Density and mean nearest-neighbour distance of crystals that contain platinum

This table lists the density and mean nearest-neighbour distance of 15 crystals that contain platinum, calculated with PBEsol in the unnamed plane-wave code. The column of mean atomic mass is computed from composition, not from the calculations.

| crystal | structure | mean atomic mass (u) | density (g/cm³) | mean nearest-neighbour distance (Å) |
|---|---|---|---|---|
| Pt3Rh | Cu3Au type | 172.0 | 19.5 | 2.75 |
| HfCoPt6 | P4/mmm | 176.0 | 19.5 | 2.74 |
| FeNi2Pt2 | R-3m | 112.7 | 14.7 | 2.52 |
| Fe4Ni7Pt5 | Cmm2 | 100.6 | 13.6 | 2.53 |
| Ag3Pt | Cu3Au type | 129.7 | 13.4 | 2.83 |
| Co3Ni3Pt2 | C2/m | 92.9 | 13.1 | 2.54 |
| Pt4Si3Ge | Pm | 117.2 | 12.8 | 2.43 |
| TiAgPtRu | F-43m | 113.0 | 12.5 | 2.69 |
| LiCdPd5Pt | P4/mmm | 105.8 | 11.9 | 2.70 |
| Pd4Pt2Si3 | Amm2 | 100.0 | 11.8 | 2.44 |
| Fe12PdPt3 | I4/mmm | 85.1 | 11.4 | 2.59 |
| Pd3PtSi4 | Amm2 | 78.3 | 9.2 | 2.45 |
| Ni7PtSiGe7 | Cm | 71.4 | 8.9 | 2.33 |
| PtSnS4 | Imma | 73.7 | 5.6 | 2.41 |
| Cs4PdPt | R-3m | 138.9 | 5.3 | 3.46 |

The mean nearest-neighbour distance and the mean atomic mass broadly increase together: where the mean nearest-neighbour distance is larger, the mean atomic mass is usually higher. The tendency does not hold for Fe12PdPt3 and Pt4Si3Ge. Although the mean nearest-neighbour distance of Fe12PdPt3 is larger (2.59 Å compared with 2.43 Å), its mean atomic mass, 85.1 u, is lower than that of Pt4Si3Ge, 117.2 u.